# Computed maximum shift of a host atom, defect formation energy, density of states near the Fermi level and outward shift of the neighbours of point defects in crystals that contain nitrogen

The table below lists maximum shift of a host atom, defect formation energy, density of states near the Fermi level and outward shift of the neighbours for 10 point defects in crystals that contain nitrogen. All values were calculated with PBEsol in the unnamed code.

| crystal | crystal structure | defect | max. shift of a host atom (Å) | defect formation energy (eV) | DOS within 0.4 eV of the Fermi level (states/eV per atom) | mean outward shift of neighbours (Å) |
|---|---|---|---|---|---|---|
| TiW2CN2 | P-6m2 | N-on-C antisite, cell of 24 atoms | 0.01 | −0.4 | 0.2 | 0.004 |
| Ti4NbN5 | R-3m | N vacancy (site 1 of 3), cell of 39 atoms | 0.05 | 2.1 | 0.4 | 0.030 |
| Nb4CN2 | I-4m2 | N vacancy (site 1 of 2), cell of 34 atoms | 0.04 | 2.4 | 0.5 | 0.037 |
| ZrTiNbN3 | Imm2 | N vacancy (site 1 of 3), cell of 29 atoms | 0.09 | 2.7 | 0.4 | 0.060 |
| Zr3TiNb2N6 | Cm | Zr vacancy (site 3 of 3), cell of 23 atoms | 0.12 | 2.8 | 0.3 | 0.066 |
| Zr3InN2 | P6_3/mmc | Zr vacancy (3-fold site), cell of 35 atoms | 0.10 | 2.9 | 0.4 | 0.071 |
| Nb2WCN2 | Amm2 | N vacancy (next to 2 Nb and 4 W), cell of 29 atoms | 0.04 | 3.9 | 0.3 | 0.007 |
| Ta3CN2 | R32 | N vacancy, cell of 23 atoms | 0.03 | 4.1 | 0.4 | 0.020 |
| Sc8ZrN6 | R-3 | Sc vacancy (6-fold site), cell of 29 atoms | 0.16 | 4.7 | 0.4 | 0.155 |
| YSc4N5 | I4/mmm | Y vacancy, cell of 49 atoms | 0.13 | 8.7 | 0.2 | 0.119 |

- The outward shift of the neighbours of the Sc vacancy in Sc8ZrN6 is the largest in the set (0.155 Å). The outward shift of the neighbours of the N-on-C antisite in TiW2CN2 is the smallest (0.004 Å).
- Crystals with a larger outward shift of the neighbours mostly have a larger maximum shift of a host atom as well.
- The N vacancy in Nb4CN2 and the N vacancy in Ti4NbN5 go against this. The N vacancy in Nb4CN2 has the larger outward shift of the neighbours (0.037 Å against 0.030 Å), yet its maximum shift of a host atom is smaller: 0.04 Å against 0.05 Å.
- The 4 crystals that contain carbon have a mean outward shift of the neighbours of 0.017 Å. The others average 0.083 Å.